# Crystals of four elements: mean nearest-neighbour distance, longitudinal speed of sound and bulk modulus

Values of mean nearest-neighbour distance, longitudinal speed of sound and bulk modulus for 12 crystals of four elements follow. They were calculated with SevenNet-l3i5 in SevenNet.

| crystal | structure | mean nearest-neighbour distance (Å) | longitudinal speed of sound (km/s) | bulk modulus (GPa) |
|---|---|---|---|---|
| Sc3AlGa4O12 | R3 | 1.96 | 7.6 | 187.86 |
| Sc4AlGaN6 | Cm | 1.99 | 7.5 | 144.58 |
| Ba3Ti2NbO9 | P-3m1 | 2.20 | 6.5 | 144.22 |
| Hf2SiGeO8 | C222 | 1.88 | 6.4 | 191.45 |
| Mg3Cd3Cu2O8 | Pmm2 | 2.09 | 5.5 | 130.46 |
| BaSn2PbO6 | Amm2 | 2.19 | 5.3 | 122.70 |
| CsAlSiO4 | P1 | 1.85 | 4.9 | 47.50 |
| Eu3In2O5F2 | I4/mmm | 2.30 | 4.7 | 106.32 |
| Y4SbAsS3 | P-6m2 | 2.81 | 4.4 | 60.24 |
| Ge8Te3Se2S3 | C2/m | 2.69 | 3.6 | 36.17 |
| Cd2Si2Sb3As | C2 | 2.56 | 3.5 | 42.95 |
| CuAg2PtSn2 | Immm | 2.77 | 3.0 | 76.53 |

On the whole, the bulk modulus is higher where the longitudinal speed of sound is higher. Compared with Hf2SiGeO8, Sc4AlGaN6 has the higher longitudinal speed of sound (7.5 km/s against 6.4 km/s), yet its bulk modulus of 144.58 GPa is lower than the 191.45 GPa of Hf2SiGeO8. For the 7 crystals that contain oxygen, the bulk modulus averages 132.93 GPa. The remaining crystals average 72.09 GPa.